**A table of crystals of two elements with their minimum direct gaps**

Calculations with B3LYP in Quantum ESPRESSO 7.5 give the minimum direct gaps for the 10 crystals of two elements in the table below. The atomic positions and cell shapes come from an earlier relaxation with PBE. Unlike the other columns, the mean atomic mass needs no calculation of this kind, since the formula alone fixes it.

| crystal | minimum direct gap (eV) | mean atomic mass (u) |
|---|---|---|
| CrSi2 (P6_422) | 1.828 | 36.06 |
| RbF (rock salt) | 7.745 | 52.23 |
| CaS (rock salt) | 4.801 | 36.07 |
| RbF (zinc blende) | 7.025 | 52.23 |
| AlP (zinc blende) | 4.415 | 28.98 |
| RbF (P6_3/mmc) | 6.904 | 52.23 |
| CuI (zinc blende) | 3.075 | 95.22 |
| CuBr (zinc blende) | 2.442 | 71.72 |
| RbF (CsCl type) | 8.219 | 52.23 |
| TiO2 (Pbca) | 4.144 | 26.62 |

Of all the crystals in the table, RbF (CsCl type) has the largest minimum direct gap, 8.219 eV, and CrSi2 the smallest, 1.828 eV. We find no clear connection between the mean atomic mass and the minimum direct gap of these crystals. A similar mean atomic mass does not guarantee a similar minimum direct gap. CrSi2 has 36.06 u and CaS has 36.07 u, but their minimum direct gaps are 1.828 eV and 4.801 eV.